# Notes on films with (001) faces: density of states near the Fermi level and work function

The following 7 films with (001) faces were calculated with rVV10. The program was VASP. The table shows their density of states near the Fermi level and work function. The crystal structures had been relaxed beforehand with PBEsol.

| crystal | crystal structure | film | DOS within 0.2 eV of the Fermi level (states/eV per atom) | work function (eV) |
|---|---|---|---|---|
| Pd(001) | fcc | 15.5 Å | 2.151 | 5.396 |
| NiSi(001) | Pmmn | 9.4 Å | 0.447 | 4.636 |
| MoSi2(001) | I4/mmm | 15.6 Å | 0.253 | 4.595 |
| Ag(001) | fcc | 12.2 Å | 0.270 | 4.549 |
| ZrC(001) | rock salt | 18.7 Å | 0.119 | 4.248 |
| GaAu(001) | Pnma | 6.3 Å | 0.345 | 4.199 |
| Ta(001) | bcc | 4.9 Å | 0.794 | 4.025 |

The density of states near the Fermi level spans a range from 0.119 states/eV per atom for ZrC(001) to 2.151 states/eV per atom for Pd(001). In this table, the work function and the density of states near the Fermi level show no clear relation.